Calculated values of change in volume per atom and substitution energy for selenium-doped crystals

For 12 selenium-doped crystals, we calculated the change in volume per atom and substitution energy with MACE-MPA-0+D3(BJ), using MACE. The results are given below.

| crystal | crystal structure | defect | change in volume (%) | substitution energy (eV) |
|---|---|---|---|---|
| KBr | R-3m | Se-doped, −2.4% biaxial strain in the (111) plane, cell of 32 atoms | -0.9 | 2.719 |
| BiSb2Te3 | P3m1 | Se-doped, cell of 36 atoms | -0.7 | -0.170 |
| ZrI2Cl2 | P2/c | Se-doped, cell of 30 atoms | -0.7 | 1.800 |
| CdI2 | P6_3mc | Se-doped, cell of 24 atoms | -0.6 | 1.306 |
| AlGa2AsP2 | P3m1 | Se-doped, cell of 24 atoms | -0.1 | -0.312 |
| LiInAsCl | R3m | Se-doped, cell of 28 atoms | -0.1 | 1.177 |
| ZrCl4 | P2/c | Se-doped, cell of 30 atoms | 0.7 | 2.567 |
| AlGa4InAs2P4 | Cm | Se-doped, cell of 36 atoms | 0.7 | -0.147 |
| HfSnS4 | P3m1 | Se-doped, cell of 24 atoms | 0.7 | 0.256 |
| ZnHgS2 | Cm | Se-doped, cell of 36 atoms | 0.9 | 0.129 |
| MoTeS | P-3m1 | Se-doped, cell of 24 atoms | 1.1 | 0.257 |
| Na3InP2O8 | C2/m | Se-doped, cell of 42 atoms | 4.1 | 4.190 |

- Se-doped Na3InP2O8 has the highest substitution energy in the table, and Se-doped AlGa2AsP2 has the lowest substitution energy.
- Ordering the crystals by change in volume per atom does not produce a recognizable trend in the substitution energy.
- Crystals that contain sulfur, 3 in number, have a mean substitution energy of 0.214 eV, whereas the others have one of 1.459 eV.

The defects carry no charge, and their energies assume exchange of atoms with the pure elements.